The surface energy and mean nearest-neighbour distance of the 17 films that contain zirconium in the following table are calculated values, obtained with PET-OMAD-S as implemented in UPET.

| crystal | crystal structure | film | surface energy (J/m²) | mean nearest-neighbour distance (Å) |
|---|---|---|---|---|
| ZrCu2WO6(11-20) | R-3 | 5.2 Å | 0.554 | 1.86 |
| ZrSiC2(11-20) | P6_3mc | 6.7 Å | 1.414 | 1.91 |
| ZrMoN2(11-20) | P-6m2 | 7.3 Å | 2.323 | 2.10 |
| ZrTi2O(100) | Cmmm | 9.3 Å | 1.679 | 2.11 |
| Zr2Hf2CN3(11-20) | R3m | 6.4 Å | 3.021 | 2.12 |
| Zr4C3N(11-20) | R-3m | 6.6 Å | 3.210 | 2.13 |
| ZrMo2N3(10-10) | P6_322 | 13.0 Å | 2.282 | 2.14 |
| Zr3HfN4(11-20) | P-6m2 | 7.9 Å | 2.541 | 2.15 |
| ZrHfCN(11-20) | R3m | 8.1 Å | 3.251 | 2.17 |
| ZrHf4C5(110) | C2/m | 12.3 Å | 3.681 | 2.20 |
| Zr2HfN3(001) | Immm | 19.3 Å | 2.693 | 2.22 |
| Ca2ZrSnS6(010) | P2_1/c | 3.5 Å | 0.734 | 2.47 |
| MgZrGaRu(110) | F-43m | 9.1 Å | 1.338 | 2.57 |
| ZrS(001) | P4/nmm | 5.4 Å | 0.259 | 2.60 |
| Zr2GaBi(010) | Amm2 | 5.9 Å | 1.490 | 2.80 |
| ZrMoTe8(100) | P422 | 12.9 Å | 0.171 | 2.84 |
| ZrAg(001) | P4/nmm | 13.1 Å | 2.309 | 2.86 |

The mean nearest-neighbour distance and the surface energy show no clear relation to each other in this table.